For 10 crystals of space group Pm that contain sulfur, the volume per atom and density given here were computed with PET-OMat-S+D3(BJ), using UPET. Unlike the other columns, the mean atomic mass comes from the formula alone and not from the calculations.

| crystal | volume per atom (Å³) | density (g/cm³) | mean atomic mass (u) |
|---|---|---|---|
| Sn2SeS3 | 23.618 | 4.8 | 68.76 |
| Ga2In6Se5S3 | 27.090 | 5.1 | 82.46 |
| WMoTeS3 | 19.408 | 7.2 | 83.93 |
| NbBiSe2S2 | 24.488 | 5.9 | 87.32 |
| Sb4S4I3Br | 28.232 | 5.3 | 89.66 |
| Sb4Te2SeS3 | 26.954 | 5.7 | 91.74 |
| W4Se3S5 | 18.535 | 8.5 | 94.38 |
| W2Mo2Se7S | 19.594 | 8.1 | 95.37 |
| Bi2Sb2Te2Se3S | 28.690 | 6.9 | 118.57 |
| Bi4Se5S | 27.924 | 7.5 | 126.28 |

At 8.5 g/cm³, the density of W4Se3S5 is the highest listed, whereas that of Sn2SeS3, at 4.8 g/cm³, is the lowest. Crystals with a higher density tend to have a higher mean atomic mass as well, though the trend is not strict. Compare WMoTeS3 with Sb4Te2SeS3. The former has the higher density, 7.2 g/cm³ against 5.7 g/cm³, but its mean atomic mass is lower, 83.93 u against 91.74 u. Sb4Te2SeS3 is less dense than WMoTeS3 despite its heavier atoms, and the reason is the room each atom takes up: 26.954 Å³ against 19.408 Å³. W4Se3S5 and Bi2Sb2Te2Se3S likewise run against the tendency, since W4Se3S5 combines the higher density of the two, 8.5 g/cm³ versus 6.9 g/cm³, with a mean atomic mass of 94.38 u that is lower than the 118.57 u found for Bi2Sb2Te2Se3S. The lower density of Bi2Sb2Te2Se3S follows from its atoms taking up more room than those of W4Se3S5, 28.690 Å³ against 18.535 Å³ per atom, which outweighs their greater mass. The 3 crystals that contain tungsten have a mean density of 7.9 g/cm³, while the remaining ones average 5.9 g/cm³.